### Point defects in crystals that contain silicon: density of states near the Fermi level and defect formation energy

The numbers below are calculated, not measured. They give density of states near the Fermi level and defect formation energy for 11 point defects in crystals that contain silicon, from PBE runs in GPAW.

| crystal | crystal structure | defect | DOS within 0.4 eV of the Fermi level (states/eV per atom) | defect formation energy (eV) |
|---|---|---|---|---|
| ZrVSi | P4/nmm | V vacancy, cell of 23 atoms | 0.692 | 2.90 |
| ZrTa3Si2 | Pmc2_1 | Ta vacancy (next to 4 Si, 7 Ta and 4 Zr), cell of 23 atoms | 0.569 | 3.12 |
| MoSiC2 | P3m1 | C interstitial, cell of 33 atoms | 0.353 | 1.86 |
| Ta2NbSi6 | C222 | Si-on-Ta antisite, cell of 36 atoms | 0.327 | 4.26 |
| BaLi2Si | Pmmn | Ba vacancy, cell of 31 atoms | 0.316 | 2.21 |
| Co3NiSi8 | Cmmm | Co vacancy (site 1 of 2), cell of 23 atoms | 0.286 | 2.73 |
| SiGe4Sn3 | P3m1 | Sn vacancy (site 3 of 3), cell of 31 atoms | 0.269 | 2.28 |
| CoNiSi4 | P4/mmm | Ni vacancy, cell of 23 atoms | 0.248 | 2.49 |
| Si3Ge5Sn2 | R3m | Si vacancy (next to 4 Ge), cell of 29 atoms | 0.238 | 2.12 |
| Si7C | Amm2 | C vacancy, cell of 31 atoms | 0.209 | 0.96 |
| Si3Ge2SnC2 | P3m1 | Si-on-Ge antisite (3-fold site), cell of 32 atoms | 0.092 | -0.20 |

For density of states near the Fermi level, the V vacancy in ZrVSi is at the top with 0.692 states/eV per atom. The Si-on-Ge antisite in Si3Ge2SnC2 is at the bottom with 0.092 states/eV per atom. Density of states near the Fermi level and defect formation energy tend to go together. Where the density of states near the Fermi level is higher, the defect formation energy is usually higher too. Compare the C interstitial in MoSiC2 with the Ni vacancy in CoNiSi4. The C interstitial in MoSiC2 has a higher density of states near the Fermi level (0.353 states/eV per atom against 0.248 states/eV per atom). Its defect formation energy, though, is lower: 1.86 eV against 2.49 eV. The defect energies assume neutral defects. Atoms are exchanged with the pure elements.